### Crystals with the zinc-blende structure compared by lattice parameter a and elastic constant C44

Below are lattice parameter a and elastic constant C44 of 9 crystals with the zinc-blende structure. None of the values is measured. They were computed in the chgnet package with CHGNet 0.3.0. The mean atomic mass column needs no calculation. The formula alone fixes it.

```
crystal,a (Å),mean atomic mass (u),C44 (GPa)
CdTe,6.635,120.0,3.00
TlAs,6.322,139.7,4.83
HgSe,6.276,139.8,3.96
CdSe,6.206,95.7,17.65
InAs,6.187,94.9,11.74
InP,5.958,72.9,17.58
CdS,5.940,72.2,9.87
BAs,4.847,42.9,25.81
SiC,4.378,20.0,68.01
```

No crystal here exceeds SiC in elastic constant C44, at 68.01 GPa. None falls below CdTe, at 3.00 GPa. The elastic constant C44 and the lattice parameter a tend to move in opposite directions. Crystals with a higher elastic constant C44 mostly have a smaller lattice parameter a. Compare CdSe with CdS. The elastic constant C44 of CdSe is higher, at 17.65 GPa against 9.87 GPa. The lattice parameter a of CdSe is larger, at 6.206 Å against 5.940 Å. This breaks the trend. Down one group: CdS 9.87 GPa, CdSe 17.65 GPa, CdTe 3.00 GPa. The elastic constant C44 does not change in one direction throughout.